### Crystals of space group Amm2 that contain nitrogen and their computed formation energy and mean nearest-neighbour distance

The formation energy and mean nearest-neighbour distance shown in the table for 10 crystals of space group Amm2 that contain nitrogen are not measured but computed, using PBE+D3(BJ) as implemented in VASP 6.6.1. Mean atomic mass is included for comparison, but it comes from the formula and not from the calculations.

| crystal | formation energy (eV/atom) | mean nearest-neighbour distance (Å) | mean atomic mass (u) |
|---|---|---|---|
| Ga2PN | 0.0452 | 1.96 | 46.11 |
| Al3Ga3P2N4 | -0.3069 | 2.01 | 34.01 |
| Al2InBN4 | -0.1163 | 1.72 | 29.45 |
| GaB5As2N4 | -0.0190 | 1.58 | 27.47 |
| InB5PN5 | -0.4099 | 1.52 | 22.49 |
| ScAl2BN4 | -0.5356 | 1.71 | 20.72 |
| GaB5PN5 | -0.6165 | 1.50 | 18.73 |
| AlBN2 | -0.8231 | 1.56 | 16.45 |
| AlB5PN5 | -0.7487 | 1.50 | 15.17 |
| AlB5N6 | -1.0251 | 1.47 | 13.76 |

The two ends of the table in formation energy are Ga2PN, with 0.0452 eV/atom, and AlB5N6, with -1.0251 eV/atom, the former having the highest formation energy and the latter the lowest formation energy. On the whole, the formation energy and the mean atomic mass rise together: where the formation energy is higher, the mean atomic mass is mostly higher too, with some exceptions. A counterexample is provided by GaB5As2N4, whose formation energy of -0.0190 eV/atom is higher than the -0.3069 eV/atom of Al3Ga3P2N4, while its mean atomic mass (27.47 u) is nevertheless lower than the 34.01 u of Al3Ga3P2N4.